With PBEsol in Quantum ESPRESSO, the lattice parameter a and minimum direct gap were calculated for 11 crystals of space group P3m1 that contain hydrogen. The results are listed in the table.

\begin{tabular}{lrr}
\hline
crystal & a (Å) & minimum direct gap (eV) \\
\hline
SrGaGeH & 4.1977 & 0.43 \\
SrGaSnH & 4.4224 & 0.61 \\
BaGaSiH & 4.2516 & 0.89 \\
SrGaSiH & 4.1473 & 1.14 \\
BaAlGeH & 4.3285 & 1.16 \\
Sr2PH & 4.3942 & 1.54 \\
Ca2PH & 4.1605 & 1.64 \\
CuAgB2H8 & 4.0478 & 2.52 \\
KAgB2H8 & 4.4296 & 3.19 \\
NaAgB2H8 & 4.3567 & 3.39 \\
LiAgB2H8 & 4.2068 & 3.48 \\
\hline
\end{tabular}

Of all entries, the lattice parameter a of KAgB2H8 is largest (4.4296 Å). That of CuAgB2H8 is smallest (4.0478 Å). No clear tendency links the minimum direct gap to the lattice parameter a in these data.